Table of mean nearest-neighbour distance and density for crystals that contain tantalum

For 7 crystals that contain tantalum I computed the mean nearest-neighbour distance and density using EAM as implemented in LAMMPS. The values are collected below. The column with mean atomic mass is taken from the formula, not from any calculation.

```
crystal	structure	mean nearest-neighbour distance (Å)	mean atomic mass (u)	density (g/cm³)
TiTa2W2	Cm	2.751	155	15.16
Ta2WMo2	C2/m	2.752	148	14.84
Ta6Co7	R-3m	2.555	115	13.69
TaMo4	Fmmm	2.730	113	11.71
TaCoMo	P3m1	2.653	112	12.25
Ta2Cu3	I4/mmm	2.611	111	13.36
TaWMo10	I4/mmm	2.732	110	11.58
```

The density ranges from 11.58 g/cm³ for TaWMo10 to 15.16 g/cm³ for TiTa2W2. Crystals with a higher mean atomic mass mostly have a higher density as well, though not without exceptions. An exception I find is TaMo4, whose mean atomic mass (113 u) is higher than that of Ta2Cu3 (111 u) while its density (11.71 g/cm³) is lower than that of Ta2Cu3 (13.36 g/cm³). TaMo4 has the heavier atoms of the two and is still less dense than Ta2Cu3. The reason is that its atoms take up more room: 16.013 Å³ per atom against 13.735 Å³. For the 4 entries that contain molybdenum, the mean density comes to 12.60 g/cm³, compared with 14.07 g/cm³ for all others.